Change in volume per atom and maximum gap near the Fermi level for niobium-doped crystals that contain sulfur

I calculated the change in volume per atom and maximum gap near the Fermi level for 6 niobium-doped crystals that contain sulfur with r2SCAN+D3(BJ), using VASP 6.6.1, and list the results below.

\begin{tabular}{lrrrr}
\hline
crystal & crystal structure & defect & change in volume (\%) & max. gap near the Fermi level (eV) \\
\hline
SiS2 & CdI2 type & Nb-doped, cell of 27 atoms & 2.45 & 0.896 \\
WMo3S8 & Imm2 & Nb-doped, cell of 24 atoms & 0.49 & 0.482 \\
WMoS4 & P-6m2 & Nb-doped, cell of 24 atoms & 0.37 & 0.397 \\
WS2 & P6\_3/mmc & Nb-doped, cell of 24 atoms & 0.37 & 0.690 \\
WMoSe2S2 & P3m1 & Nb-doped, cell of 48 atoms & 0.12 & 0.288 \\
ZrTiS4 & P-3m1 & Nb-doped, cell of 24 atoms & -2.56 & 0.210 \\
\hline
\end{tabular}

Where the maximum gap near the Fermi level is larger, the change in volume per atom tends to be larger too. Nb-doped WS2 and Nb-doped WMo3S8 go against this: Nb-doped WS2 has the larger maximum gap near the Fermi level of the two (0.690 eV against 0.482 eV), yet its change in volume per atom is smaller (0.37 % against 0.49 %). The maximum gap near the Fermi level is largest for Nb-doped SiS2 and smallest for Nb-doped ZrTiS4.